# Computed density, mean nearest-neighbour distance and band gap for a set of crystals of space group R3m

Listed here are 20 crystals of space group R3m together with their density, mean nearest-neighbour distance and band gap, as calculated in GPAW 26.7.0 at the r2SCAN level.

| crystal | density (g/cm³) | mean nearest-neighbour distance (Å) | band gap (eV) |
|---|---|---|---|
| AlCuSe2 | 4.7 | 2.37 | 0.0 |
| BiSb6As | 6.8 | 2.84 | 0.0 |
| HfCoSi2Ge2 | 7.5 | 2.39 | 0.0 |
| NbVSiN | 6.1 | 2.20 | 0.0 |
| InAuSe2 | 8.5 | 2.77 | 0.0 |
| TiWSiC | 8.6 | 2.25 | 0.0 |
| CdGeTeS | 5.7 | 2.69 | 0.3 |
| ZnHgSe2 | 6.8 | 2.51 | 0.3 |
| Si6GeSn | 3.4 | 2.41 | 0.4 |
| ZnHgS2 | 6.0 | 2.39 | 0.8 |
| Ca2AuN | 6.0 | 2.60 | 0.9 |
| AlGa3SbP3 | 4.2 | 2.42 | 0.9 |
| Ba2AuN | 7.1 | 2.94 | 1.0 |
| AgSbS2 | 4.7 | 2.52 | 1.3 |
| AlGa3AsP3 | 4.0 | 2.38 | 1.7 |
| RbS3Cl | 2.3 | 2.49 | 1.8 |
| ZnAlAsS | 3.9 | 2.36 | 1.8 |
| CaTiO3 | 3.9 | 1.99 | 2.7 |
| BaCO3 | 4.3 | 1.58 | 5.2 |
| Ca3AsPO8 | 3.7 | 1.78 | 5.4 |

Crystals with a higher density generally have a smaller band gap, though not without exception. The tendency does not hold for Ba2AuN and AlCuSe2. Although Ba2AuN has a higher density (7.1 g/cm³, against 4.7 g/cm³ for AlCuSe2), its band gap of 1.0 eV is larger than the 0.0 eV of AlCuSe2. The density ranges from 2.3 g/cm³ for RbS3Cl to 8.6 g/cm³ for TiWSiC.